## Calculated minimum direct gap and electron affinity for films with (11-20) faces that contain nitrogen

Here we compare 9 films with (11-20) faces that contain nitrogen. We calculate their minimum direct gap and electron affinity with r2SCAN, using VASP. PBE supplies the relaxed structures on which these calculations rest.

| crystal | crystal structure | film | minimum direct gap (eV) | electron affinity (eV) |
|---|---|---|---|---|
| InN(11-20) | wurtzite | 7.2 Å | 0.8 | 4.8 |
| CsLaNF(11-20) | R3m | 7.7 Å | 1.0 | 0.9 |
| SrMg2N2(11-20) | P-3m1 | 7.3 Å | 1.0 | 2.4 |
| Al2PN(11-20) | R3m | 8.7 Å | 1.4 | 4.1 |
| Al3GaPN3(11-20) | P3m1 | 6.6 Å | 1.5 | 3.6 |
| ScAlN2(11-20) | – | 9 Å, Al at the surface | 1.8 | 2.6 |
| MgSiN2(11-20) | R3m | 9.3 Å | 1.9 | 3.0 |
| GaAlN2(11-20) | – | 8 Å, Ga at the surface | 2.5 | 3.5 |
| AlN(11-20) | wurtzite | 7.8 Å | 3.2 | 2.7 |

- Here the electron affinity gives no clear guide to the minimum direct gap.
- If we take the 5 crystals that contain aluminium, their minimum direct gap averages 2.1 eV. The rest average 1.2 eV.
- The minimum direct gap ranges from 0.8 eV for InN(11-20) to 3.2 eV for AlN(11-20).